**The effective electron mass, volume per atom and electronic permittivity of crystals of space group F-43m that contain oxygen**

I ran r2SCAN calculations in the unnamed plane-wave code for 6 crystals of space group F-43m that contain oxygen, and the table collects the resulting effective electron mass, volume per atom and electronic permittivity.

```
crystal     electron mass (mₑ)  volume per atom (Å³)  electronic relative permittivity
BaSrZrTiO6               0.653                  13.4                               5.0
BaCaScTaO6               0.583                  13.4                               4.4
Zn4SiSnO8                0.270                  10.6                               4.1
Mg4SiSnO8                0.362                  10.4                               3.2
HfSiO4                   0.646                  23.0                               2.2
CaSO4                    0.710                  25.4                               1.8
```

The volumes per atom range from 10.4 Å³ for Mg4SiSnO8 up to 25.4 Å³ for CaSO4. I see a general tendency for the volume per atom to be larger when the effective electron mass is larger. It is a tendency, not a law. BaSrZrTiO6 and HfSiO4 break the pattern. With 0.653 mₑ, BaSrZrTiO6 has the larger effective electron mass (against 0.646 mₑ for HfSiO4), while its volume per atom of 13.4 Å³ is smaller than the 23.0 Å³ of HfSiO4. BaSrZrTiO6 and HfSiO4 have almost the same effective electron mass, 0.653 mₑ and 0.646 mₑ, but clearly different volumes per atom: 13.4 Å³ and 23.0 Å³.